## Calculated change in volume per atom and distance to the site's neighbours of point defects in crystals that contain silicon

The change in volume per atom and distance to the site's neighbours of 18 point defects in crystals that contain silicon are listed in the table below. All values were calculated at the LDA level with VASP.

```json
[
  {"crystal": "Ta3VSi4", "crystal structure": "Pmm2", "defect": "8.33% W", "change in volume (%)": -0.5, "mean distance to neighbours (Å)": 2.761},
  {"crystal": "V3Si", "crystal structure": "P4_2/mmc", "defect": "16.7% Ta, +1.5% biaxial strain in the (001) plane", "change in volume (%)": 3.7, "mean distance to neighbours (Å)": 2.748},
  {"crystal": "TiSi", "crystal structure": "Pnma", "defect": "25% Mg", "change in volume (%)": 5.0, "mean distance to neighbours (Å)": 2.679},
  {"crystal": "LaSi", "crystal structure": "Pnma", "defect": "6.25% In", "change in volume (%)": 1.5, "mean distance to neighbours (Å)": 2.674},
  {"crystal": "Si2GeSn", "crystal structure": "P-4m2", "defect": "25% Pb, +2.4% biaxial strain in the (001) plane", "change in volume (%)": 0.8, "mean distance to neighbours (Å)": 2.605},
  {"crystal": "Si2Ge2Sn", "crystal structure": "R3m", "defect": "As-doped, cell of 30 atoms", "change in volume (%)": 0.9, "mean distance to neighbours (Å)": 2.591},
  {"crystal": "InPt5Si", "crystal structure": "P4/mmm", "defect": "Sb-doped, cell of 28 atoms", "change in volume (%)": 2.6, "mean distance to neighbours (Å)": 2.572},
  {"crystal": "SiGe", "crystal structure": "wurtzite", "defect": "5.56% In", "change in volume (%)": 1.4, "mean distance to neighbours (Å)": 2.534},
  {"crystal": "Co2NiSi6", "crystal structure": "P-3m1", "defect": "4.17% Ge", "change in volume (%)": 0.6, "mean distance to neighbours (Å)": 2.534},
  {"crystal": "Si5Sn", "crystal structure": "C2/m", "defect": "16.7% In", "change in volume (%)": -0.2, "mean distance to neighbours (Å)": 2.525},
  {"crystal": "Fe3Si", "crystal structure": "Fm-3m", "defect": "Ge-doped, cell of 32 atoms", "change in volume (%)": 0.7, "mean distance to neighbours (Å)": 2.403},
  {"crystal": "Si2Ge", "crystal structure": "P3m1", "defect": "P-doped, cell of 36 atoms", "change in volume (%)": -0.8, "mean distance to neighbours (Å)": 2.321},
  {"crystal": "Si", "crystal structure": "diamond", "defect": "Ru-doped, cell of 54 atoms", "change in volume (%)": -0.3, "mean distance to neighbours (Å)": 2.297},
  {"crystal": "CoNi3Si8", "crystal structure": "Pmmm", "defect": "Fe-doped, cell of 24 atoms", "change in volume (%)": -0.6, "mean distance to neighbours (Å)": 2.282},
  {"crystal": "Si3N4", "crystal structure": "I-43d", "defect": "In-doped, cell of 28 atoms", "change in volume (%)": 4.5, "mean distance to neighbours (Å)": 2.051},
  {"crystal": "TaSiC2", "crystal structure": "P3m1", "defect": "Al-doped, cell of 36 atoms", "change in volume (%)": 0.9, "mean distance to neighbours (Å)": 2.030},
  {"crystal": "SiC", "crystal structure": "P3m1", "defect": "B-doped, cell of 40 atoms", "change in volume (%)": 1.1, "mean distance to neighbours (Å)": 1.940},
  {"crystal": "SiO2", "crystal structure": "rutile", "defect": "25% N", "change in volume (%)": 3.3, "mean distance to neighbours (Å)": 1.800}
]
```

The distance to the site's neighbours ranges from 1.800 Å for SiO2 with 25% N to 2.761 Å for Ta3VSi4 with 8.33% W. No consistent trend linking the change in volume per atom to the distance to the site's neighbours can be identified from the values listed. Although TiSi with 25% Mg and LaSi with 6.25% In have nearly equal values of the distance to the site's neighbours, 2.679 Å and 2.674 Å, the change in volume per atom is 5.0 % for TiSi with 25% Mg and 1.5 % for LaSi with 6.25% In.